## Crystals of three elements compared by minimum direct gaps

Using GPAW with r2SCAN, we computed the minimum direct gaps of 8 crystals of three elements. The table summarizes the results. Geometries were relaxed with LDA before the runs reported here. The mean atomic mass column is taken from the formulas rather than computed.

```
crystal   structure  minimum direct gap (eV)  mean atomic mass (u)
Li5AgCl6       C2/m                      4.4                 29.61
LiAgCl2    I4_1/amd                      4.0                 46.43
MgBe2As2      P-3m1                      3.0                 38.43
Li2MnO3        C2/m                      2.9                 19.47
NaAg3S2       Fd-3m                      1.6                 68.45
Al3Sb2As       Imm2                      1.4                 66.56
FeAsS        P2_1/c                      1.1                 54.28
CuSbI4         P2/m                      0.7                115.48
```

In this set, the minimum direct gap is largest for Li5AgCl6 (4.4 eV) and smallest for CuSbI4 (0.7 eV). Across the table, mean atomic mass and minimum direct gap mostly move in opposite directions, a higher mean atomic mass usually meaning a smaller minimum direct gap. Compare LiAgCl2 and Li2MnO3: LiAgCl2 has the higher mean atomic mass, 46.43 u against 19.47 u, yet its minimum direct gap of 4.0 eV is larger than the 2.9 eV found for Li2MnO3. For the 3 crystals that contain lithium, the mean minimum direct gap is 3.8 eV, compared with 1.6 eV for all other entries.